### Calculated maximum zone-centre phonon frequency without LO shift, minimum optical phonon frequency and density of crystals that contain hafnium

In this experiment the maximum zone-centre phonon frequency without LO shift, minimum optical phonon frequency and density of 11 crystals that contain hafnium were computed with MACE-MPA-0, and MACE 0.3.16 was used for all runs. The table collects the results.

```
crystal        structure  max. phonon at Γ, no LO shift (cm⁻¹)  min. optical phonon at Γ (cm⁻¹)  density (g/cm³)
BaLa2HfO6            R32                                 665.7                           -249.6             6.48
SrHfTi2O6         P4/mmm                                 775.1                           -179.3             6.45
Hf2TiVO8            Cmm2                                 743.5                           -154.1             6.92
ZrHf2Pb3O9         P-3m1                                 799.5                           -126.2             9.19
HfTi2MoSi4          Pmm2                                 362.0                            -68.0             6.51
Hf2TiSnO8          P-42m                                 713.1                            -45.1             8.18
Hf2TiCrN4           P2/m                                 495.3                             78.1            10.22
HfAu2             I4/mmm                                 148.6                             96.2            16.96
Hf2ZnCuO6             R3                                 610.0                             97.0             8.17
Hf2TaNbC4           C2/m                                 696.3                            113.7            11.91
HfCoSi      half-Heusler                                 286.1                            197.2             9.24
```

No crystal here exceeds HfAu2 in density, which reaches 16.96 g/cm³, and none falls below SrHfTi2O6, which comes to 6.45 g/cm³. In most pairs of crystals, the one with the higher density also has the higher minimum optical phonon frequency.

The tendency does not hold for HfAu2 compared with HfCoSi. With 16.96 g/cm³ its density is higher than the 9.24 g/cm³ of HfCoSi, while its minimum optical phonon frequency of 96.2 cm⁻¹ is lower than 197.2 cm⁻¹. For the 6 crystals that contain oxygen, the density averages 7.56 g/cm³. The others average 10.97 g/cm³.

When the table shows a negative phonon frequency, this is an imaginary frequency written in the usual way. It indicates that the structure is not stable in this form.